**Films that contain titanium: calculated density of states near the Fermi level, work function and mean nearest-neighbour distance**

Here are the density of states near the Fermi level, work function and mean nearest-neighbour distance I calculated for 10 films that contain titanium, using r2SCAN as implemented in the unnamed code.

| crystal | crystal structure | film | DOS within 0.2 eV of the Fermi level (states/eV per atom) | work function (eV) | mean nearest-neighbour distance (Å) |
|---|---|---|---|---|---|
| TiB2(10-11) | P6/mmm | 12.1 Å | 0.235 | 4.6 | 1.9286 |
| TiN(110) | rock salt | 17.8 Å | 0.414 | 3.0 | 2.0710 |
| TiTa3NbC5(100) | – | 9 Å, Ti at the surface | 0.277 | 4.0 | 2.0941 |
| ZrHfTiN3(010) | Imm2 | 8.9 Å | 0.434 | 2.1 | 2.1345 |
| Hf2TiC3(010) | Cmmm | 20.3 Å | 0.119 | 4.3 | 2.2273 |
| TiSi2(110) | Fddd | 4.1 Å | 0.400 | 3.8 | 2.4324 |
| Ti2MoGe2(101) | P4/mbm | 12.3 Å | 0.588 | 4.0 | 2.5303 |
| Ti2Ga(10-10) | – | 8 Å, Ga at the surface | 1.484 | 3.9 | 2.5922 |
| TiNb2Mo3(110) | P4/mmm | 9.0 Å | 0.991 | 4.5 | 2.6812 |
| Ti2TaBi(110) | P4/mmm | 9.8 Å | 0.856 | 4.2 | 2.7873 |

- The highest density of states near the Fermi level belongs to Ti2Ga(10-10) and the lowest density of states near the Fermi level belongs to Hf2TiC3(010), with values of 1.484 states/eV per atom and 0.119 states/eV per atom.
- The density of states near the Fermi level and the mean nearest-neighbour distance broadly go together here, so that a higher density of states near the Fermi level usually comes with a larger mean nearest-neighbour distance.
- An example that does not follow the pattern is TiN(110), whose density of states near the Fermi level of 0.414 states/eV per atom exceeds the 0.119 states/eV per atom of Hf2TiC3(010), while the mean nearest-neighbour distance of TiN(110) (2.0710 Å) is smaller than that of Hf2TiC3(010) (2.2273 Å).
- A further case is ZrHfTiN3(010) set against TiSi2(110). Even though the density of states near the Fermi level of ZrHfTiN3(010) (0.434 states/eV per atom) is higher than that of TiSi2(110) (0.400 states/eV per atom), its mean nearest-neighbour distance is smaller, at 2.1345 Å compared with 2.4324 Å for TiSi2(110).